This section reports calculated volume per atom and Young's modulus for 13 crystals of three elements. All values were obtained with PBEsol as implemented in Quantum ESPRESSO 7.5.

| crystal | structure | volume per atom (Å³) | Young's modulus (GPa) |
|---|---|---|---|
| K2ClF | P4/mmm | 25.610 | 31.5 |
| Ba4S3O | Pm-3m | 29.681 | 70.8 |
| TiCoSb | half-Heusler | 16.401 | 210.2 |
| Al3P2N | I-4m2 | 16.424 | 139.5 |
| NbCo2Cu | P4/mmm | 12.161 | 180.4 |
| TiSiO4 | Cmmm | 9.107 | 375.6 |
| Tl3SbSe3 | R3m | 28.974 | 23.5 |
| MgFeF4 | Cmmm | 11.456 | 97.1 |
| LiMgN | half-Heusler | 10.196 | 199.4 |
| MgZn5Se6 | Pmm2 | 22.881 | 66.8 |
| Ga2InN3 | P3m1 | 12.722 | 204.6 |
| K3NaCl4 | Pm-3m | 28.471 | 27.6 |
| Na8SO3 | Pm-3m | 16.323 | 58.9 |

Crystals with a higher Young's modulus tend to have a smaller volume per atom, although the relation is not strict. One departure from the trend concerns TiCoSb and MgFeF4. With a Young's modulus of 210.2 GPa, TiCoSb lies above MgFeF4 at 97.1 GPa, but its volume per atom, 16.401 Å³, is larger than that of MgFeF4, 11.456 Å³. Of the crystals in the table, TiSiO4 has the highest Young's modulus at 375.6 GPa, and Tl3SbSe3 the lowest at 23.5 GPa.